Calculated band gap and electron affinity for films with (001) faces

Below are band gap and electron affinity of 7 films with (001) faces. All values were calculated with PBE in CP2K 2026.2.

| crystal | crystal structure | film | band gap (eV) | electron affinity (eV) |
|---|---|---|---|---|
| GeO2(001) | rutile | 7.3 Å | 0.3 | 6.784 |
| MoSBr(001) | F-43m | 15.1 Å | 0.5 | 4.486 |
| NaLuO2(001) | I4_1/amd | 5.0 Å | 2.8 | 1.647 |
| Ge(001) | diamond | 13.0 Å, H-capped | 0.6 | 3.981 |
| MgHf2O5(001) | Cmcm | 15.7 Å | 3.8 | 1.740 |
| ScAlGaN3(001) | – | 13 Å, Ga at the surface | 0.4 | 4.489 |
| NaTaO3(001) | Pnma | 8.3 Å | 2.3 | 3.774 |

- A larger band gap generally goes with a smaller electron affinity here, though not in every case.
- One exception: the band gap of MgHf2O5(001) is larger than that of NaLuO2(001), 3.8 eV against 2.8 eV, yet its electron affinity, 1.740 eV, is larger than 1.647 eV.
- MgHf2O5(001) has the largest band gap at 3.8 eV. GeO2(001) has the smallest band gap at 0.3 eV.